The defect formation energy and maximum atomic spin moment given here for 14 point defects in crystals that contain chromium come from r2SCAN calculations in the unnamed code.

| crystal | crystal structure | defect | defect formation energy (eV) | max. spin moment of an atom (μB) |
|---|---|---|---|---|
| CrAg2O2 | P-3m1 | O vacancy, cell of 34 atoms | 4.305 | 2.55 |
| NaCrS2 | R-3m | Na vacancy, cell of 27 atoms | 2.899 | 2.79 |
| LiCr3O8 | Pnnm | Cr vacancy (4-fold site), cell of 47 atoms | 9.290 | 2.29 |
| CrFeO3 | R-3 | Fe-on-Cr antisite, cell of 40 atoms | 1.862 | 3.78 |
| CrPb2O5 | C2/m | Cr-on-Pb antisite (5-fold site), cell of 32 atoms | -0.858 | 2.36 |
| Cr2CdS4 | spinel | S vacancy, cell of 27 atoms | 3.245 | 2.86 |
| TaCr3Ag2S8 | R-3m | Cr-on-Ag antisite, cell of 28 atoms | -0.613 | 3.60 |
| NbCr2 | cubic Laves | Cr-on-Nb antisite, cell of 24 atoms | 0.786 | 2.87 |
| CrCuS2 | R3m | Cu-on-Cr antisite, cell of 28 atoms | 2.396 | 2.72 |
| MnCr2O4 | spinel | Mn vacancy (site 2 of 2), cell of 27 atoms | 4.448 | 3.91 |
| MgMnCr4Se8 | F-43m | Cr vacancy, cell of 27 atoms | 4.168 | 4.28 |
| ZnCr2O4 | I4_1/amd | O vacancy, cell of 27 atoms | 5.266 | 2.44 |
| CrAl3Cd2S8 | R-3m | S vacancy (next to 3 Al and 1 Cd), cell of 27 atoms | 3.359 | 2.79 |
| Cr2FeS4 | spinel | Fe vacancy, cell of 27 atoms | 0.971 | 3.50 |

The Cr vacancy in LiCr3O8 has the highest defect formation energy in the table (9.290 eV), the Cr-on-Pb antisite in CrPb2O5 the lowest defect formation energy (-0.858 eV). Knowing the maximum atomic spin moment says little here about the defect formation energy. The defects are neutral, and their energies refer to atoms exchanged with the pure elements.